Minimum optical phonon frequency, density and maximum zone-centre phonon frequency without LO shift of crystals that contain lead

Table 1 lists the minimum optical phonon frequency, density and maximum zone-centre phonon frequency without LO shift of 12 crystals that contain lead, calculated at the MACE-MPA-0+D3(BJ) level with MACE 0.3.16.

| crystal | structure | min. optical phonon at Γ (cm⁻¹) | density (g/cm³) | max. phonon at Γ, no LO shift (cm⁻¹) |
|---|---|---|---|---|
| MgPbO2 | Amm2 | 61.55 | 7.615 | 494.54 |
| Zn2PbI6 | R3m | 15.48 | 6.011 | 151.60 |
| CsRbPb2Cl6 | P4/mmm | −26.51 | 3.856 | 267.61 |
| CaZrHfPbO6 | I-4 | −127.95 | 7.470 | 787.20 |
| HfTiPb2O6 | Pmm2 | −57.31 | 8.978 | 703.21 |
| BaTiSnPbO6 | I-4 | −41.25 | 7.612 | 721.66 |
| TlPbI3 | cubic perovskite | −35.33 | 5.511 | 99.22 |
| ZrHfPb2O6 | P4mm | −71.14 | 8.864 | 748.45 |
| TaGaPb2N4 | P4mm | −151.04 | 9.984 | 669.22 |
| SnPbO3 | Cmcm | 48.88 | 8.684 | 606.80 |
| Ba3Pb2O7 | I4/mmm | 49.77 | 7.536 | 550.08 |
| BaAl2PbO6 | I-42m | −111.56 | 7.181 | 625.55 |

At 787.20 cm⁻¹, the maximum zone-centre phonon frequency without LO shift of CaZrHfPbO6 is the highest in the table. That of TlPbI3, 99.22 cm⁻¹, is the lowest. A higher minimum optical phonon frequency mostly goes together with a lower maximum zone-centre phonon frequency without LO shift. For Ba3Pb2O7 and TlPbI3, the trend does not hold: the minimum optical phonon frequency is 49.77 cm⁻¹ for Ba3Pb2O7 and −35.33 cm⁻¹ for TlPbI3, whereas the maximum zone-centre phonon frequency without LO shift is 550.08 cm⁻¹ and 99.22 cm⁻¹, respectively, so the maximum zone-centre phonon frequency without LO shift of Ba3Pb2O7 is higher. Of the crystals in the table, 8 contain oxygen. Their mean maximum zone-centre phonon frequency without LO shift is 654.69 cm⁻¹, whereas that of the others is 296.91 cm⁻¹. The table reports imaginary phonon frequencies with a negative sign. A structure showing one or more of them is unstable in its present form.